I ran r2SCAN calculations in VASP for 10 crystals that contain vanadium, and the table gives their mean nearest-neighbour distance, density and maximum atomic spin moment.

\begin{tabular}{lrrrr}
\hline
crystal & structure & mean nearest-neighbour distance (Å) & density (g/cm³) & max. spin moment of an atom (μB) \\
\hline
Ta2VMoO6 & R3 & 2.0317 & 9.085 & 2.18 \\
TaVO4 & P-4m2 & 1.9895 & 8.203 & 1.86 \\
V2MnGaCo4 & I4mm & 2.4586 & 8.133 & 3.36 \\
TaVO4 & I4\_1md & 1.9672 & 7.385 & 1.84 \\
HfVO4 & I4\_1md & 1.9377 & 7.307 & 1.04 \\
V2CoO4 & spinel & 1.9745 & 5.048 & 2.67 \\
VMnCuF6 & P4\_2nm & 1.9988 & 4.209 & 4.61 \\
VCuCl2F & P2/m & 2.2510 & 3.772 & 2.65 \\
Li6VBr7Cl & I4mm & 2.6456 & 3.586 & 2.66 \\
VO2 & I4/mmm & 1.7679 & 1.960 & 1.05 \\
\hline
\end{tabular}

The mean nearest-neighbour distance and the maximum atomic spin moment tend to move together in this set: crystals with a larger mean nearest-neighbour distance usually have a larger maximum atomic spin moment. The tendency does not hold for Ta2VMoO6 and V2CoO4. With 2.0317 Å against 1.9745 Å, Ta2VMoO6 has the larger mean nearest-neighbour distance, but its maximum atomic spin moment, 2.18 μB, is smaller than that of V2CoO4, 2.67 μB.

Calculations of this kind do not show whether all of these crystals can be made, and some of them exist only on paper.